### Crystals of space group I-42m compared by band gap and density

Collected here are 6 crystals of space group I-42m together with their band gap and density, as calculated in VASP with LDA. Only the mean atomic mass is not a calculated result. It is obtained from the formula.

| crystal | band gap (eV) | density (g/cm³) | mean atomic mass (u) |
|---|---|---|---|
| TaW14Mo | 0.000 | 18.8 | 178 |
| ZnCu2SiS4 | 1.329 | 4.2 | 44 |
| ZnCu2SiTe4 | 0.179 | 6.0 | 91 |
| Si7Ge | 0.362 | 2.8 | 34 |
| Co4PtRuSi6 | 0.000 | 7.5 | 58 |
| ZnCu2SiSe4 | 0.427 | 5.5 | 67 |

Along the series ZnCu2SiS4 1.329 eV, ZnCu2SiSe4 0.427 eV, ZnCu2SiTe4 0.179 eV, in which a single element moves down its group, the band gap falls at each step. The band gap and the density largely run against each other: a larger band gap usually comes with a lower density. ZnCu2SiS4 and Si7Ge provide a counterexample. The band gap of ZnCu2SiS4 is larger (1.329 eV against 0.362 eV), but the density of ZnCu2SiS4 is higher (4.2 g/cm³ against 2.8 g/cm³). Among the crystals, 3 contain zinc. Their band gap averages 0.645 eV, while that of the others averages 0.121 eV.

The band gaps here come from LDA, which usually places them below the measured ones.